## Calculated density of states near the Fermi level, elastic constant C44 and Debye temperature of crystals with the rock-salt structure

This page gives calculated density of states near the Fermi level, elastic constant C44 and Debye temperature for 8 crystals with the rock-salt structure. The calculations were done in VASP 6.6.1 at the r2SCAN+rVV10 level.

| crystal | DOS within 0.2 eV of the Fermi level (states/eV per atom) | C44 (GPa) | elastic Debye temperature (K) |
|---|---|---|---|
| SnSb | 0.38 | 20.4 | 229.76 |
| YSb | 0.11 | 28.0 | 280.33 |
| TiAs | 0.75 | 49.4 | 450.82 |
| ZrN | 0.32 | 124.3 | 674.39 |
| HfN | 0.29 | 127.8 | 513.26 |
| NbC | 0.36 | 173.4 | 762.85 |
| TiN | 0.40 | 179.1 | 954.34 |
| TiC | 0.13 | 186.2 | 958.95 |

In terms of density of states near the Fermi level, YSb sits at the low end with 0.11 states/eV per atom and TiAs at the high end with 0.75 states/eV per atom. There is no clear pattern linking the density of states near the Fermi level to the elastic constant C44 in this table. Replacing one element by the next one down its group lowers the density of states near the Fermi level each time (TiN 0.40 states/eV per atom, ZrN 0.32 states/eV per atom, HfN 0.29 states/eV per atom).